### Table of calculated c-axis lattice thermal conductivity at 300 K and formation energy for crystals that contain gallium

All values of c-axis lattice thermal conductivity at 300 K and formation energy in the table refer to 8 crystals that contain gallium and were computed with VASP at the PBEsol level.

| crystal | structure | c-axis lattice thermal conductivity at 300 K (W/(m K)) | formation energy (eV/atom) |
|---|---|---|---|
| AlGaIn2Sb4 | R3m | 9.28 | -0.07 |
| AlGa3Sb4 | P3m1 | 21.22 | -0.10 |
| Al2Ga4Sb3P3 | P3m1 | 7.93 | -0.17 |
| GaInAs2 | P-4m2 | 16.72 | -0.23 |
| AlGa2As2P | P3m1 | 25.55 | -0.38 |
| AlGaAsP | R3m | 37.88 | -0.41 |
| Al3Ga3AsP5 | P3m1 | 24.81 | -0.46 |
| Al2GaInN4 | P3m1 | 46.37 | -0.84 |

Of all entries, Al2GaInN4 shows the highest c-axis lattice thermal conductivity at 300 K, 46.37 W/(m K), and Al2Ga4Sb3P3 the lowest, 7.93 W/(m K). Across the table, the c-axis lattice thermal conductivity at 300 K generally runs opposite to the formation energy: where the formation energy is higher, the c-axis lattice thermal conductivity at 300 K is usually lower. For AlGaIn2Sb4 and Al2Ga4Sb3P3 the tendency does not hold. With -0.07 eV/atom, the formation energy of AlGaIn2Sb4 is higher than the -0.17 eV/atom of Al2Ga4Sb3P3, yet its c-axis lattice thermal conductivity at 300 K, 9.28 W/(m K), is higher than 7.93 W/(m K).